Here are 15 crystals that contain sulfur. For each I give the density, mean nearest-neighbour distance and band gap as I calculated them at the rSCAN level with GPAW.

| crystal | structure | density (g/cm³) | mean nearest-neighbour distance (Å) | band gap (eV) |
|---|---|---|---|---|
| AgGaS2 | I-42d | 4.6 | 2.36 | 1.5 |
| Be2TeS | P-4m2 | 4.0 | 2.23 | 2.0 |
| LaS | rock salt | 5.6 | 2.94 | 0.0 |
| MgS | rock salt | 2.7 | 2.60 | 3.5 |
| Li2S | antifluorite | 1.6 | 2.47 | 3.9 |
| Zn3TeSeS | P3m1 | 5.2 | 2.42 | 0.9 |
| HgS | wurtzite | 7.4 | 2.57 | 0.0 |
| YS | rock salt | 4.8 | 2.76 | 0.0 |
| CuBS2 | I-42d | 4.1 | 2.03 | 2.0 |
| GaCuS2 | I-42d | 4.4 | 2.30 | 1.2 |
| Be4Te3S | P-43m | 4.6 | 2.28 | 2.2 |
| CdHgS2 | P-4m2 | 6.1 | 2.55 | 0.7 |
| SnS | rock salt | 5.1 | 2.90 | 0.0 |
| Zn4SeS3 | P-43m | 4.5 | 2.35 | 2.4 |
| Zn4Se3S | P-43m | 5.1 | 2.39 | 2.0 |

Where the band gap is larger, the density is mostly lower. I'd point out Zn3TeSeS and YS as a counterexample. Zn3TeSeS has a band gap of 0.9 eV and YS one of 0.0 eV, while their densities are 5.2 g/cm³ and 4.8 g/cm³, so the density of Zn3TeSeS is higher.